**Calculated band gap and ionisation energy of films that contain arsenic**

All values in the table were calculated with PBEsol in VASP and give the band gap and ionisation energy of 9 films that contain arsenic. The structures had been relaxed with PBE before these calculations.

```json
[
  {"crystal": "In4SbAsP2(010)", "crystal structure": "Cm", "film": "10.9 Å", "band gap (eV)": 0.7, "ionisation energy (eV)": 4.923},
  {"crystal": "Ga2AsP(11-20)", "crystal structure": "P3m1", "film": "4.0 Å", "band gap (eV)": 1.8, "ionisation energy (eV)": 5.661},
  {"crystal": "AlIn4As5(010)", "crystal structure": "Cm", "film": "8.6 Å", "band gap (eV)": 0.9, "ionisation energy (eV)": 5.035},
  {"crystal": "Al5SbAs3P(010)", "crystal structure": "Imm2", "film": "4.1 Å", "band gap (eV)": 1.3, "ionisation energy (eV)": 5.080},
  {"crystal": "AlAs(110)", "crystal structure": "zinc blende", "film": "16.2 Å", "band gap (eV)": 1.0, "ionisation energy (eV)": 5.346},
  {"crystal": "AlGaSbAs(11-20)", "crystal structure": "P3m1", "film": "4.2 Å", "band gap (eV)": 1.6, "ionisation energy (eV)": 5.386},
  {"crystal": "BAs(110)", "crystal structure": "zinc blende", "film": "20.4 Å", "band gap (eV)": 0.2, "ionisation energy (eV)": 5.095},
  {"crystal": "Cd2As2O7(110)", "crystal structure": "C2/m", "film": "16.7 Å", "band gap (eV)": 1.6, "ionisation energy (eV)": 7.293},
  {"crystal": "B2SbAs(11-20)", "crystal structure": "P3m1", "film": "3.6 Å", "band gap (eV)": 0.9, "ionisation energy (eV)": 5.247}
]
```

In general, the band gap is larger for crystals whose ionisation energy is higher. Against this tendency, BAs(110) has a higher ionisation energy than AlIn4As5(010) (5.095 eV and 5.035 eV) and still a smaller band gap (0.2 eV and 0.9 eV). Nearly equal ionisation energy does not imply similar band gap: Al5SbAs3P(010) and BAs(110) have 5.080 eV and 5.095 eV, but 1.3 eV and 0.2 eV. Ga2AsP(11-20) has the largest band gap in the table (1.8 eV), and BAs(110) has the smallest band gap (0.2 eV).